The surface energy and band gap of 8 films that contain potassium were computed in VASP 6.6.1 at the LDA level and are listed here.

| crystal | crystal structure | film | surface energy (J/m²) | band gap (eV) |
|---|---|---|---|---|
| KNaH2(110) | P4/mmm | 12.8 Å | 0.2 | 2.35 |
| K2Se3(110) | Cmc2_1 | 6.0 Å | 0.3 | 1.33 |
| K2BrCl(10-10) | R-3m | 5.1 Å | 0.3 | 3.77 |
| CsKO(110) | half-Heusler | 7.0 Å | 0.3 | 0.95 |
| K3Sb(110) | Fm-3m | 14.5 Å | 0.3 | 0.39 |
| K2PtS2(010) | Immm | 10.3 Å | 0.6 | 0.17 |
| KMo3S3(0001) | P6_3/m | 6.6 Å | 1.3 | 0.00 |
| RbKRe4As4(010) | C2/m | 4.0 Å | 1.4 | 0.00 |

Where the band gap is larger, the surface energy is usually lower. The tendency fails for K2BrCl(10-10) and KNaH2(110). Although K2BrCl(10-10) has the larger band gap, 3.77 eV against 2.35 eV, its surface energy of 0.3 J/m² is higher than the 0.2 J/m² of KNaH2(110). At 1.4 J/m², the surface energy of RbKRe4As4(010) is the highest in the set, and at 0.2 J/m², that of KNaH2(110) is the lowest.